# Table of maximum gap near the Fermi level and maximum atomic spin moment for point defects in crystals that contain aluminium

We consider 8 point defects in crystals that contain aluminium. For each of them, maximum gap near the Fermi level and maximum atomic spin moment were calculated with HSE06, using VASP 6.6.1. Before these calculations, all structures had been relaxed with PBE+D3(BJ).

| crystal | crystal structure | defect | max. gap near the Fermi level (eV) | max. spin moment of an atom (μB) |
|---|---|---|---|---|
| Al2SeS | P-6m2 | Al-on-S antisite, cell of 72 atoms | 0.54 | 0.1 |
| Al4TeSeS2 | P3m1 | Al vacancy (site 1 of 4), cell of 31 atoms | 0.77 | 0.1 |
| Al2Se2BrCl | Pmm2 | Te-doped, −1.2% biaxial strain in the (001) plane, cell of 24 atoms | 1.23 | 0.5 |
| AlBPN | P-6m2 | P vacancy, +1.5% biaxial strain in the (0001) plane, cell of 47 atoms | 1.35 | 0.4 |
| Al4SeS3 | P3m1 | Cd-doped, cell of 32 atoms | 1.37 | 0.1 |
| Al4Se3S | P3m1 | Zn-doped, cell of 32 atoms | 1.38 | 0.1 |
| Al2TeSe | R3m | Li interstitial, cell of 29 atoms | 1.38 | 0.0 |
| MgAl2SiO6 | P-3m1 | Mg vacancy, cell of 39 atoms | 1.43 | 0.3 |

The maximum atomic spin moment ranges from 0.0 μB for the Li interstitial in Al2TeSe to 0.5 μB for Te-doped Al2Se2BrCl. So Te-doped Al2Se2BrCl has the largest value, and the Li interstitial in Al2TeSe has the smallest. We look for a trend between the maximum atomic spin moment and the maximum gap near the Fermi level. This table shows none.